# Single layers that contain sulfur: mean nearest-neighbour distance and band gap

The table below lists mean nearest-neighbour distance and band gap for 13 single layers that contain sulfur, calculated with rSCAN in GPAW 26.7.0.

```
crystal  mean nearest-neighbour distance (Å)  band gap (eV)
CdSnS2                                  2.49           2.08
ReMoS4                                  2.38           0.00
In2SeS                                  2.58           2.04
MoTeS                                   2.52           1.03
TiSeS                                   2.46           0.00
NbMoS4                                  2.42           0.00
ZrSeS                                   2.61           1.11
WMoS4                                   2.40           1.76
SnSeS                                   2.63           1.34
TiS2                                    2.42           0.32
NbSeS                                   2.51           0.00
GaS                                     2.34           2.79
Sn2Se3S                                 2.65           1.16
```

Knowing mean nearest-neighbour distance gives no clear indication of band gap for these crystals.